**Crystals of 5 elements: calculated formation energy, band gap and volume per atom**

Using Quantum ESPRESSO with PBEsol, I calculated the formation energy, band gap and volume per atom of 12 crystals of 5 elements, as listed below. I took the mean atomic mass directly from the formula, as it did not come out of the calculations. With PBEsol, calculated band gaps tend to come out smaller than the measured values.

```
crystal	structure	formation energy (eV/atom)	mean atomic mass (u)	band gap (eV)	volume per atom (Å³)
CuAgHgSnTe4	I-4	-0.091	125	0.00	31.3
AlGa2InP2N2	P2	-0.301	46	0.00	16.3
Ti2CoCu2Pt2Ru	Pmmm	-0.504	97	0.00	13.1
HfTi2VSi4Ge4	C222	-0.511	61	0.00	14.8
Ta2WMoCN	Pm	-0.520	111	0.00	12.8
NiPd2PtSi3Ge	Pm	-0.590	78	0.00	14.3
Ta4Nb4SiCN4	C222	-0.700	85	0.00	12.8
Cs4Ca4SbAs2P	I4mm	-0.856	83	1.62	36.8
HfZnCdSnO6	R3	-2.084	57	2.21	12.0
ZnAl2Ga2CdO8	Imm2	-2.178	36	2.53	10.5
BaCaTiNbO6	Pmmm	-3.065	41	0.00	12.6
BaSrZrHfO6	F-43m	-3.408	59	3.45	14.2
```

The formation energy and the band gap tended to move in opposite directions: where the formation energy was higher, the band gap was mostly smaller. This did not hold for Cs4Ca4SbAs2P compared with BaCaTiNbO6. With a higher formation energy of -0.856 eV/atom against -3.065 eV/atom, Cs4Ca4SbAs2P still had a larger band gap, 1.62 eV against 0.00 eV.